# Calculated volume per atom, Poisson's ratio and bulk modulus for crystals of three elements

Listed here are 14 crystals of three elements together with their volume per atom, Poisson's ratio and bulk modulus, each obtained from a MACE-MPA-0 calculation in MACE.

```
crystal            volume per atom (Å³)  Poisson's ratio  bulk modulus (GPa)
MgP2O6 (P4_2/mnm)                   8.2           0.2153              229.94
TaNbO4 (Cmmm)                      12.1           0.3614              227.16
HfNbO4 (Cmmm)                      12.6           0.3420              210.05
ZrMoS2 (Pmm2)                      16.0           0.3047              177.81
TaAlO4 (I-4m2)                     11.8           0.3187              175.47
Cr4MoN5 (R-3m)                      9.1           0.3599              164.06
ZrTi2Si2 (I4/mmm)                  16.6           0.3564              133.84
Al4CuRh (C2/m)                     14.2           0.3412              133.09
ScPdSi (P-62m)                     16.6           0.2698              121.85
NaNbO3 (R-3)                       13.5           0.2773               68.07
SrAg4P2 (R-3m)                     20.2           0.3624               65.46
In3AsP2 (Imm2)                     27.6           0.3200               63.92
CdHg2S3 (Imm2)                     26.9           0.3619               49.35
GeSnSe4 (Imma)                     25.9           0.2895               32.91
```

No crystal here exceeds In3AsP2 in volume per atom, and none falls below MgP2O6, whose value of 8.2 Å³ compares with 27.6 Å³ for In3AsP2. The bulk modulus and the volume per atom largely move against each other, and a smaller volume per atom is found mostly among the crystals whose bulk modulus is higher. Among the crystals that break the pattern are HfNbO4 and Cr4MoN5, where a higher bulk modulus for HfNbO4 (210.05 GPa against 164.06 GPa) goes with a larger volume per atom (12.6 Å³ against 9.1 Å³). The 5 crystals that contain oxygen have a mean volume per atom of 11.6 Å³, while the remaining ones average 19.2 Å³.